The following table gives calculated values for 13 crystals of space group Pm: the volume per atom, band gap and formation energy, obtained with WC in SIESTA 5.4.2. Unlike the other columns, the mean atomic mass comes from the formula alone and was not calculated.

| crystal | mean atomic mass (u) | volume per atom (Å³) | band gap (eV) | formation energy (eV/atom) |
|---|---|---|---|---|
| TiNbV2O8 | 31 | 10.49 | 0.0 | −2.7735 |
| Pd2Pt2Si3Ge | 95 | 15.27 | 0.0 | −0.5728 |
| ZnCd3Te2S2 | 90 | 28.24 | 0.2 | −0.4452 |
| Zr2SnPb3O9 | 71 | 14.39 | 2.4 | −2.2241 |
| AlNiCu2Ag | 64 | 13.14 | 0.0 | 0.0930 |
| ZrHf2SiO8 | 50 | 11.36 | 2.6 | −3.4141 |
| Hf3Si3N8 | 52 | 13.37 | 2.2 | −1.4731 |
| Pd4Si3Ge | 73 | 15.12 | 0.0 | −0.5570 |
| VCrB7C | 19 | 7.33 | 0.0 | −0.2655 |
| Al4AsP3 | 34 | 21.31 | 1.6 | −0.5673 |
| Ti3Si3N8 | 24 | 12.03 | 1.7 | −1.4545 |
| TiAl4CoNi2 | 42 | 13.99 | 0.0 | −0.3010 |
| Zr3Si3N8 | 34 | 13.60 | 1.8 | −1.4048 |

- On the whole, the band gap and the formation energy move in opposite directions: where the band gap is larger, the formation energy is mostly lower.
- An exception can be seen in Al4AsP3 and TiNbV2O8. With a band gap of 1.6 eV against 0.0 eV, Al4AsP3 has the larger band gap, and still its formation energy is higher: −0.5673 eV/atom against −2.7735 eV/atom for TiNbV2O8.
- Likewise, the tendency does not hold for ZnCd3Te2S2 and Pd2Pt2Si3Ge. ZnCd3Te2S2 has the larger band gap of the two (0.2 eV, while Pd2Pt2Si3Ge has 0.0 eV), and yet its formation energy (−0.4452 eV/atom) is higher than that of Pd2Pt2Si3Ge (−0.5728 eV/atom).
- Consider Ti3Si3N8 1.7 eV, Zr3Si3N8 1.8 eV, Hf3Si3N8 2.2 eV. Replacing one element with the next one down its group raises the band gap at every step.